**Calculated defect formation energy and maximum shift of a host atom of gallium interstitials**

Table entries give the defect formation energy and maximum shift of a host atom for 11 gallium interstitials. These values come from PBEsol calculations carried out in VASP.

| crystal | crystal structure | defect | defect formation energy (eV) | max. shift of a host atom (Å) |
|---|---|---|---|---|
| Ga2InBiP2 | P3m1 | Ga interstitial, cell of 25 atoms | 1.389 | 1.9 |
| LuGa3 | Cu3Au type | Ga interstitial, cell of 33 atoms | 1.765 | 0.5 |
| GaInAsN | P3m1 | Ga interstitial, cell of 37 atoms | 2.026 | 0.2 |
| Ga2CuAgO4 | P-6m2 | Ga interstitial, cell of 33 atoms | 2.553 | 1.8 |
| Al4GaAsP4 | Cm | Ga interstitial, cell of 31 atoms | 3.000 | 0.2 |
| Al4GaP5 | Imm2 | Ga interstitial, cell of 31 atoms | 3.125 | 0.2 |
| GaIn5N6 | P3m1 | Ga interstitial, cell of 37 atoms | 3.243 | 1.3 |
| GaAlP2 | R3m | Ga interstitial, cell of 29 atoms | 3.317 | 0.1 |
| AlGa5P6 | Pm | Ga interstitial, cell of 25 atoms | 3.437 | 0.2 |
| GaIn2N3 | Pm | Ga interstitial, cell of 25 atoms | 5.287 | 2.0 |
| Al3GaO6 | Pm | Ga interstitial, cell of 31 atoms | 6.700 | 1.5 |

The maximum shift of a host atom ranges from 0.1 Å for the Ga interstitial in GaAlP2 to 2.0 Å for the Ga interstitial in GaIn2N3. There is no discernible relation between the defect formation energy and the maximum shift of a host atom in these data. The mean maximum shift of a host atom is 0.4 Å for the 5 crystals that contain aluminium. It is 1.3 Å for all other crystals in the table. The defects are neutral. Their energies refer to atoms exchanged with the pure elements.